The maximum gap near the Fermi level and substitution energy shown here for 7 aluminium-doped crystals that contain phosphorus come from r2SCAN calculations run in the unnamed plane-wave code.

| crystal | crystal structure | defect | max. gap near the Fermi level (eV) | substitution energy (eV) |
|---|---|---|---|---|
| CdP2 | Pna2_1 | Al-doped, cell of 24 atoms | 1.4 | 0.50 |
| BeSnAsP | Cc | Al-doped, cell of 32 atoms | 1.0 | 0.47 |
| NaSnP | P6_3mc | Al-doped, cell of 24 atoms | 0.4 | 0.23 |
| BaCuSi2P3 | P2_1/m | Al-doped, cell of 28 atoms | 0.5 | 0.08 |
| MgGeP2 | Pna2_1 | Al-doped, cell of 32 atoms | 1.7 | -0.15 |
| In4CdP4S | R3m | Al-doped, cell of 40 atoms | 1.0 | -0.63 |
| InP | wurtzite | Al-doped, cell of 48 atoms | 1.2 | -0.66 |

There is no clear link between maximum gap near the Fermi level and substitution energy among these crystals. Neutral defects are assumed throughout, and the energies are for exchange of atoms with the pure elements.